The table below lists the band gap and lattice parameter b of 11 crystals of space group P1 that contain nitrogen. All values were calculated with PBE in the unnamed plane-wave code. Band gaps calculated with PBE are usually smaller than measured ones.

| crystal | band gap (eV) | b (Å) |
|---|---|---|
| Al3Ga2InN6 | 2.232 | 5.592 |
| Zn4SiGe2SnN8 | 1.540 | 5.560 |
| Zn4SiGe3N8 | 1.825 | 5.504 |
| Ta5NbCN2 | 0.000 | 5.340 |
| TiSi2GeN4O2 | 2.714 | 5.513 |
| ZrHfTi2N4O2 | 1.711 | 5.293 |
| Mg4SiGe3N8 | 2.580 | 5.535 |
| ZrHfCN | 0.000 | 6.391 |
| CrW4MoN6 | 0.000 | 5.713 |
| HfSi4PbN8 | 0.919 | 5.857 |
| Si9Ge3N16 | 3.733 | 7.924 |

There is no clear connection between the lattice parameter b and the band gap of these crystals. The largest lattice parameter b in the table belongs to Si9Ge3N16 (7.924 Å), and the smallest belongs to ZrHfTi2N4O2 (5.293 Å).